# Summary of distance to the site's neighbours, change in volume per atom and gap between filled and empty levels for point defects in crystals that contain tin

Calculated values of distance to the site's neighbours, change in volume per atom and gap between filled and empty levels are given below for 6 point defects in crystals that contain tin. All were obtained with rVV10 in the unnamed plane-wave code.

| crystal | crystal structure | defect | mean distance to neighbours (Å) | change in volume (%) | gap between filled and empty levels (eV) |
|---|---|---|---|---|---|
| Zr2Sn2SeS7 | P3m1 | 14.3% Br | 2.83 | 1.197 | 0.000 |
| GeSnS3 | P2_1/c | Se-doped, cell of 40 atoms | 2.44 | 0.438 | 1.147 |
| SnSe2 | CdI2 type | Lu-doped, cell of 27 atoms | 2.83 | −0.349 | 0.000 |
| SnS2 | P6_3mc | 25% Hf | 2.58 | −0.599 | 0.893 |
| Mg3Sn5O8 | P4mm | Ge-doped, cell of 32 atoms | 2.14 | −0.931 | 1.393 |
| Mg2ZnSn5O8 | Pmm2 | Li-doped, cell of 32 atoms | 2.05 | −1.616 | 0.000 |

A larger distance to the site's neighbours mostly goes with a larger change in volume per atom. An exception is seen for Lu-doped SnSe2 and Se-doped GeSnS3: Lu-doped SnSe2 has the larger distance to the site's neighbours of the two (2.83 Å against 2.44 Å), yet its change in volume per atom is smaller (−0.349 % against 0.438 %). If the table is divided, the 3 crystals that contain sulfur give a mean distance to the site's neighbours of 2.62 Å, and the others give 2.34 Å.